### Calculated minimum direct gaps of crystals that contain gallium

Here we have calculated the minimum direct gaps for 7 crystals that contain gallium, using PBEsol as the method and Quantum ESPRESSO 7.5 as the program, and collected the results in a table. It is important to know that the atomic positions and cell shapes came from an earlier relaxation with PBE. The mean atomic mass is listed only for comparison, since it can be found from the formula without any calculation.

| crystal | structure | minimum direct gap (eV) | mean atomic mass (u) |
|---|---|---|---|
| AlGaIn2N4 | P3m1 | 0.52 | 48 |
| Y3AlGa3InN8 | Pm | 1.52 | 46 |
| Al3GaIn2N6 | Cm | 1.46 | 39 |
| Al2GaP3 | P3m1 | 1.90 | 36 |
| ScGaN2 | R-3m | 1.23 | 36 |
| Sc2AlGaO6 | R3 | 4.44 | 28 |
| Al3GaO6 | R3 | 4.56 | 25 |

Reading down the column, we find that the minimum direct gap is largest for Al3GaO6, at 4.56 eV, and smallest for AlGaIn2N4, at 0.52 eV. In most cases, the crystal with the larger minimum direct gap of a pair is also the one whose mean atomic mass is lower, so one property tends to fall as the other rises.

The comparison of Y3AlGa3InN8 with ScGaN2 goes against the trend. Although Y3AlGa3InN8 has the larger minimum direct gap of the two, 1.52 eV rather than 1.23 eV, its mean atomic mass is higher: 46 u against 36 u. Among the crystals listed, 4 contain nitrogen. Their minimum direct gap averages 1.18 eV, compared with 3.63 eV for the others.